**Crystals of three elements: formation energy, density and volume per atom**

Below are 9 crystals of three elements. For each, the formation energy, density and volume per atom are given. The values come from PBE calculations in GPAW.

```
crystal            formation energy (eV/atom)  density (g/cm³)  volume per atom (Å³)
Sr4TeSe3 (Pm-3m)                        −1.95              4.5                33.002
GaAuTe2 (C2/m)                          −0.14              8.7                24.887
BaSrGe6 (Fm-3m)                         −0.08              5.7                23.882
Ga3Au3Sn2 (Pmm2)                        −0.04              9.2                23.497
SrSnN2 (P4/nmm)                         −0.22              5.7                17.029
SiGeO4 (C222_1)                         −2.12              3.0                15.220
GeSnO2 (R-3m)                           −0.70              6.2                14.975
MnInCu2 (Heusler)                        0.07              8.3                14.911
Y2MgB6 (R-3m)                           −0.40              4.3                11.351
```

MnInCu2 has the highest formation energy in the table, 0.07 eV/atom. SiGeO4 has the lowest formation energy, −2.12 eV/atom. In most cases a higher formation energy goes with a higher density. This is a tendency, not a law. Compare BaSrGe6 and GeSnO2. The formation energy of BaSrGe6 is higher: −0.08 eV/atom against −0.70 eV/atom. But its density is lower: 5.7 g/cm³ against 6.2 g/cm³.

Measured volumes are usually slightly smaller than those from PBE. Measured densities are correspondingly slightly higher.